Ionisation energy and band gap across a set of films that contain strontium

We calculated the ionisation energy and band gap of 9 films that contain strontium with PBE, running the calculations in Quantum ESPRESSO. The table gathers the results.

| crystal | crystal structure | film | ionisation energy (eV) | band gap (eV) |
|---|---|---|---|---|
| SrCa2F6(110) | – | 10 Å, F at the surface | 7.886 | 6.47 |
| Sr4HN2F(11-20) | – | 8 Å, H at the surface | 2.398 | 0.88 |
| SrCO3(001) | Pnma | 12.8 Å | 4.489 | 3.53 |
| SrTiNi2Sb2(11-20) | R3m | 4.3 Å | 3.658 | 0.40 |
| SrZnCdP2(0001) | – | 15 Å, Zn at the surface | 4.938 | 0.48 |
| SrCd2P2(0001) | – | 15 Å, Cd at the surface | 4.194 | 0.68 |
| SrMoO4(001) | I4_1/a | 6.1 Å | 7.089 | 3.81 |
| Sr2NF(11-20) | – | 8 Å, F at the surface | 2.422 | 0.56 |
| SrI2(100) | Pnma | 18.9 Å | 6.271 | 3.84 |

Scanning the band gap column, you will find the largest value for SrCa2F6(110), at 6.47 eV, and the smallest for SrTiNi2Sb2(11-20), at 0.40 eV. As a rough rule, crystals with a higher ionisation energy also tend to have a larger band gap. Not every pair follows this rule. SrZnCdP2(0001) has a higher ionisation energy than Sr4HN2F(11-20) (4.938 eV against 2.398 eV), yet its band gap is smaller: 0.48 eV against 0.88 eV.